Calculations with PBEsol in Quantum ESPRESSO 7.5 gave the effective electron mass and minimum direct gap of 9 crystals of two elements, which are listed here. The calculations used structures previously relaxed with PBE. No calculation is involved in the mean atomic mass, which is determined by the formula.

```
crystal          mean atomic mass (u)  electron mass (mₑ)  minimum direct gap (eV)
SiGe (wurtzite)                 50.36                0.13                    0.318
SnO2 (P4_2/nmc)                 50.24                0.13                    0.716
GaN (wurtzite)                  41.87                0.15                    1.674
WO3 (Cmcm)                      57.96                0.39                    1.580
CdF2 (Pbcn)                     50.14                0.41                    2.782
ZnF2 (Pbcn)                     34.46                0.42                    3.446
SiO2 (P6_222)                   20.03                0.52                    5.672
TiO2 (P4_2/nmc)                 26.62                0.76                    2.533
Rh2O3 (R-3c)                    50.76                2.66                    0.779
```

Where the minimum direct gap is larger, the mean atomic mass is usually lower. The tendency does not hold for WO3 and SiGe. The minimum direct gap of WO3 is larger, 1.580 eV against 0.318 eV, but its mean atomic mass, 57.96 u, is higher than that of SiGe, 50.36 u. At 5.672 eV, the minimum direct gap of SiO2 is the largest in the set. That of SiGe, 0.318 eV, is the smallest.